For 8 crystals of three elements, SIESTA calculations at the PBE+D3(BJ) level give the band gap and effective electron mass shown below. All crystal structures had first been relaxed with PBE. The mean atomic mass is derived from the formula alone.

\begin{tabular}{lrrr}
\hline
crystal & mean atomic mass (u) & band gap (eV) & electron mass (mₑ) \\
\hline
Sb4Te5Se (Cm) & 120 & 0.313 & 0.14 \\
MgZn6Se7 (R3m) & 69 & 1.422 & 0.11 \\
MgZnSe2 (P6\_3mc) & 62 & 1.744 & 0.13 \\
Ge3Sn3N8 (R-3m) & 49 & 0.640 & 0.10 \\
AlInO3 (R32) & 38 & 2.289 & 0.25 \\
MgZn4O5 (R-3m) & 37 & 1.339 & 0.20 \\
GaBP2 (I2\_12\_12\_1) & 36 & 0.911 & 0.29 \\
MgZn2O3 (Cmc2\_1) & 34 & 1.521 & 0.23 \\
\hline
\end{tabular}

The largest effective electron mass belongs to GaBP2 (0.29 mₑ), the smallest to Ge3Sn3N8 (0.10 mₑ). Crystals with a higher mean atomic mass mostly have a smaller effective electron mass. Sb4Te5Se and Ge3Sn3N8 break the pattern. The mean atomic mass of Sb4Te5Se is higher (120 u against 49 u), but its effective electron mass is larger (0.14 mₑ against 0.10 mₑ). The 3 crystals that contain selenium have a mean effective electron mass of 0.13 mₑ. The others average 0.21 mₑ.